For 12 crystals that contain copper, the table gives the density and volume per atom. These values come from calculations with PBE, carried out in VASP. Unlike the other columns, the mean atomic mass needs no calculation beyond the chemical formula.

\begin{tabular}{lrrrr}
\hline
crystal & structure & density (g/cm³) & volume per atom (Å³) & mean atomic mass (u) \\
\hline
AlGaCuO4 & R3m & 5.0 & 10.7 & 32.0 \\
MgCu2Si & P6\_3/mmc & 5.2 & 14.4 & 44.9 \\
Al3Ni2Cu2 & C2/m & 6.1 & 12.7 & 46.5 \\
VAlCoCu & P4mm & 6.7 & 12.4 & 50.1 \\
TiCu & CsCl type & 6.3 & 14.6 & 55.7 \\
NiCu6 & C2/m & 8.9 & 11.8 & 62.9 \\
AlInCu & Amm2 & 6.4 & 17.7 & 68.4 \\
CuSe & P4\_2/mmc & 5.5 & 21.7 & 71.3 \\
CsCu4As3 & P4/mmm & 5.9 & 21.4 & 76.5 \\
Ni4CuAgSn2 & R-3m & 9.4 & 14.2 & 80.5 \\
BaCu & CsCl type & 5.3 & 31.5 & 100.4 \\
CuSn3 & P4/mmm & 7.4 & 23.4 & 104.9 \\
\hline
\end{tabular}

Of all the crystals listed, BaCu has the largest volume per atom (31.5 Å³) and AlGaCuO4 the smallest (10.7 Å³). The mean atomic mass and the volume per atom tend to move together. A higher mean atomic mass usually comes with a larger volume per atom, but not in every case. NiCu6 does not fit this tendency: its mean atomic mass is higher than that of MgCu2Si (62.9 u against 44.9 u), yet its volume per atom is smaller (11.8 Å³ against 14.4 Å³). Ni4CuAgSn2 and AlInCu also fail to follow the pattern. The values 80.5 u and 68.4 u give Ni4CuAgSn2 the higher mean atomic mass, but Ni4CuAgSn2 reaches a volume per atom of 14.2 Å³, which is smaller than the 17.7 Å³ of AlInCu. The mean volume per atom is 13.4 Å³ for the 4 crystals that contain aluminium and 19.1 Å³ for all the others.